The following table gives calculated Debye temperature, mean nearest-neighbour distance, shear modulus and elastic constant C33 for 12 crystals of space group I4_1/amd that contain oxygen. The calculations used PET-OMAD-S as implemented in UPET.

```
crystal  elastic Debye temperature (K)  mean nearest-neighbour distance (Å)  shear modulus (GPa)  C33 (GPa)
BaCu2O2                         241.12                                 1.98                20.07        169
LaVO4                           342.56                                 1.84                30.03        208
YTaO4                           350.86                                 1.92                41.57        252
LuVO4                           396.81                                 1.80                48.61        257
LuAsO4                          406.86                                 1.82                55.26        312
LuPO4                           477.94                                 1.67                68.73        284
LiInO2                          498.28                                 2.17                65.17        120
InPO4                           515.56                                 1.66                62.34        384
TiO2                            555.95                                 1.93                54.05        197
YPO4                            569.30                                 1.68                65.33        357
ScAsO4                          587.70                                 1.79                70.13        347
ZrSiO4                          692.91                                 1.71                99.40        449
```

Where the elastic constant C33 is higher, the mean nearest-neighbour distance is usually smaller. ScAsO4 has a higher elastic constant C33 than LuPO4 (347 GPa against 284 GPa), yet its mean nearest-neighbour distance is larger, at 1.79 Å against 1.67 Å. Among the crystals listed, LiInO2 has the largest mean nearest-neighbour distance, at 2.17 Å, and InPO4 the smallest mean nearest-neighbour distance, at 1.66 Å.